For 16 crystals that contain titanium, the table gives the density, formation energy and volume per atom as calculated with PBEsol in the unnamed code.

| crystal | structure | density (g/cm³) | formation energy (eV/atom) | volume per atom (Å³) |
|---|---|---|---|---|
| TiAg3 | P6_3/mmc | 9.26 | 0.103 | 16.650 |
| TiSi2 | I4/mcm | 3.67 | −0.109 | 15.676 |
| Ti2NbVGe8 | C222 | 7.44 | −0.428 | 15.262 |
| PbTiO3 | P2_1/m | 6.63 | −2.359 | 15.184 |
| TiTaRu2 | P-6m2 | 11.91 | −0.119 | 15.021 |
| Ti3Ir3SiGe2 | P3 | 11.12 | −0.826 | 14.824 |
| HfTi2NbPb4O12 | Amm2 | 8.79 | −2.341 | 13.116 |
| TiNiSi | Pnma | 5.82 | −0.918 | 12.795 |
| HfTiGe2O8 | C222 | 5.93 | −2.463 | 11.657 |
| TiSiN | I4_1md | 4.52 | −0.648 | 11.026 |
| TiO | Pm-3m | 4.85 | −2.568 | 10.937 |
| HfTiO4 | I4_1/a | 7.65 | −3.329 | 10.508 |
| TiNi4SnO8 | F-43m | 5.98 | −1.354 | 10.505 |
| TiVO4 | P2_12_12_1 | 4.39 | −2.758 | 10.269 |
| TiCoO3 | R-3 | 5.19 | −2.136 | 9.907 |
| LiTiO2 | R3m | 3.94 | −2.645 | 9.137 |

The volume per atom ranges from 9.137 Å³ for LiTiO2 to 16.650 Å³ for TiAg3. Crystals with a higher formation energy tend to have a larger volume per atom as well, though not without exception. Compare TiSiN and PbTiO3: the first has the higher formation energy, −0.648 eV/atom against −2.359 eV/atom, but its volume per atom is smaller, 11.026 Å³ against 15.184 Å³. A mean volume per atom of 11.247 Å³ is found for the 9 crystals that contain oxygen, compared with 14.465 Å³ for the rest.